The table below holds calculated values of minimum optical phonon frequency, lattice parameter a, density and maximum zone-centre phonon frequency without LO shift for 8 crystals with the spinel structure. All of them come from PBE runs in SIESTA.

| crystal | min. optical phonon at Γ (cm⁻¹) | a (Å) | density (g/cm³) | max. phonon at Γ, no LO shift (cm⁻¹) |
|---|---|---|---|---|
| Li2MoO4 | 120.75 | 8.5396 | 3.71 | 876 |
| ZnIn2O4 | 77.21 | 9.0934 | 6.34 | 558 |
| In2CdO4 | 79.21 | 9.3738 | 6.55 | 561 |
| HgAl2Se4 | 46.14 | 11.0007 | 5.69 | 373 |
| Rb2MoO4 | 16.88 | 10.4544 | 3.85 | 864 |
| Sc2CdO4 | 119.01 | 9.0878 | 4.71 | 612 |
| Al2CdSe4 | 69.73 | 10.9856 | 4.83 | 368 |
| MgIr2O4 | 127.68 | 8.7545 | 9.36 | 555 |

The lattice parameter a ranges from 8.5396 Å for Li2MoO4 to 11.0007 Å for HgAl2Se4. A larger lattice parameter a tends to go with a lower minimum optical phonon frequency. In2CdO4 and ZnIn2O4 go against this tendency: In2CdO4 has the larger lattice parameter a (9.3738 Å against 9.0934 Å), yet its minimum optical phonon frequency is higher (79.21 cm⁻¹ against 77.21 cm⁻¹).